**Calculated elastic constant C44, Poisson's ratio, elastic constant C11 and density for crystals that contain sulfur**

This entry recorded the elastic constant C44, Poisson's ratio, elastic constant C11 and density of 10 crystals that contain sulfur. All values were calculated at the PBEsol level with VASP.

| crystal | C44 (GPa) | Poisson's ratio | C11 (GPa) | density (g/cm³) |
|---|---|---|---|---|
| GaAuS2 (R-3m) | 9 | 0.368 | 99.5 | 6.9 |
| CdHg2Te2S (P3m1) | 12 | 0.363 | 67.3 | 7.1 |
| Cd6TeSe3S2 (P3m1) | 13 | 0.373 | 71.9 | 5.5 |
| Hg4TeSe2S (P-42m) | 19 | 0.381 | 60.7 | 7.9 |
| Mg2ZnHgS4 (I-42m) | 29 | 0.354 | 80.4 | 4.1 |
| TlCuS2 (P-4m2) | 30 | 0.352 | 105.2 | 6.3 |
| Lu2HgS4 (spinel) | 31 | 0.355 | 92.4 | 6.8 |
| CaAg2S2 (P-3m1) | 33 | 0.313 | 113.9 | 5.4 |
| Zn3Se2S (I-4m2) | 41 | 0.311 | 117.7 | 5.0 |
| La2SO2 (P-3m1) | 64 | 0.287 | 174.7 | 5.9 |

La2SO2 showed the highest elastic constant C44 in the table (64 GPa), while the lowest elastic constant C44, 9 GPa, was found for GaAuS2. A higher Poisson's ratio mostly went together with a lower elastic constant C44.

An exception was Hg4TeSe2S: its Poisson's ratio of 0.381 was higher than the 0.368 of GaAuS2, yet its elastic constant C44, 19 GPa, was higher than that of GaAuS2, 9 GPa. The 3 crystals that contain tellurium had a mean elastic constant C44 of 15 GPa, the others a mean of 34 GPa.